The following table holds the mean nearest-neighbour distance, formation energy and elastic constant C13 of 16 crystals that contain aluminium. All values come from calculations with PET-OMat-S in UPET 0.3.1.

<table>
<tr><th>crystal</th><th>mean nearest-neighbour distance (Å)</th><th>formation energy (eV/atom)</th><th>C13 (GPa)</th></tr>
<tr><td>MgAl4 (R-3m)</td><td>2.8461</td><td>0.03</td><td>49.5</td></tr>
<tr><td>AlCo2Cu (P3m1)</td><td>2.4866</td><td>-0.01</td><td>78.1</td></tr>
<tr><td>Al2GaTlBAs5 (R3m)</td><td>2.3997</td><td>-0.06</td><td>38.2</td></tr>
<tr><td>Al2Mo (P6/mmm)</td><td>2.5999</td><td>-0.15</td><td>43.6</td></tr>
<tr><td>Al10CoMo (R-3)</td><td>2.6918</td><td>-0.16</td><td>78.6</td></tr>
<tr><td>Hf2AlCu (P4/mmm)</td><td>2.8441</td><td>-0.23</td><td>97.0</td></tr>
<tr><td>AlNiAg (I4mm)</td><td>2.5304</td><td>-0.24</td><td>105.2</td></tr>
<tr><td>Al3CoCu2 (P4/mmm)</td><td>2.5277</td><td>-0.34</td><td>114.3</td></tr>
<tr><td>Al3Ga2InP6 (P3m1)</td><td>2.3997</td><td>-0.47</td><td>35.5</td></tr>
<tr><td>Al2Ni7Si2 (P-6m2)</td><td>2.3395</td><td>-0.47</td><td>84.1</td></tr>
<tr><td>V3AlC2 (P6_3/mmc)</td><td>2.1374</td><td>-0.55</td><td>112.9</td></tr>
<tr><td>Al2CoNi (I4/mmm)</td><td>2.4679</td><td>-0.61</td><td>149.2</td></tr>
<tr><td>HfNbAlC (P-3m1)</td><td>2.3935</td><td>-0.63</td><td>89.6</td></tr>
<tr><td>Ti6AlGaC2 (P4/mmm)</td><td>2.2578</td><td>-0.64</td><td>74.8</td></tr>
<tr><td>LaAl2N3 (P-3m1)</td><td>2.1901</td><td>-0.91</td><td>89.1</td></tr>
<tr><td>MgAl2Se4 (I-42m)</td><td>2.4563</td><td>-0.97</td><td>21.9</td></tr>
</table>

The formation energy is highest for MgAl4, at 0.03 eV/atom, and lowest for MgAl2Se4, at -0.97 eV/atom. The mean nearest-neighbour distance and the formation energy tend to move together: where the mean nearest-neighbour distance is larger, the formation energy is usually higher too.

MgAl2Se4 departs from this tendency. Its mean nearest-neighbour distance is larger than that of V3AlC2 (2.4563 Å against 2.1374 Å), but its formation energy is lower (-0.97 eV/atom against -0.55 eV/atom). Close values of the mean nearest-neighbour distance (2.4866 Å for AlCo2Cu, 2.4679 Å for Al2CoNi) do not bring close values of the formation energy, which are -0.01 eV/atom and -0.61 eV/atom.